**Calculated electron affinity, surface energy, mean nearest-neighbour distance and minimum direct gap for films that contain germanium**

This table covers 8 films that contain germanium. For each, the electron affinity, surface energy, mean nearest-neighbour distance and minimum direct gap were computed with PBE+D3. CP2K was used.

| crystal | crystal structure | film | electron affinity (eV) | surface energy (J/m²) | mean nearest-neighbour distance (Å) | minimum direct gap (eV) |
|---|---|---|---|---|---|---|
| Si2Ge3C(100) | Imm2 | 3.6 Å | 4.539 | 0.89 | 2.12 | 0.25 |
| Ge3N4(0001) | P6_3/m | 6.2 Å | 5.143 | 2.04 | 1.80 | 1.00 |
| Si2GeSnC2(11-20) | P3m1 | 3.5 Å | 3.981 | 0.80 | 1.93 | 0.80 |
| BaGeF6(11-20) | R-3m | 11.2 Å | 3.576 | 0.36 | 1.96 | 5.39 |
| SiGeO4(010) | Pc | 5.1 Å | 4.177 | 0.83 | 1.66 | 4.08 |
| Ge2SnPb(11-20) | P3m1 | 4.5 Å | 4.329 | 0.58 | 2.70 | 0.43 |
| GeO2(001) | P4_12_12 | 9.0 Å | 5.899 | 1.50 | 1.74 | 2.04 |
| GeSnO4(010) | Cmmm | 13.3 Å | 6.785 | 1.19 | 1.96 | 0.67 |

The surface energy and the electron affinity tend to rise together. A higher surface energy is mostly found with a larger electron affinity. Ge3N4(0001) is an exception. Its surface energy is higher than that of GeSnO4(010) (2.04 J/m² against 1.19 J/m²). Yet its electron affinity, 5.143 eV, is smaller than that of GeSnO4(010), 6.785 eV.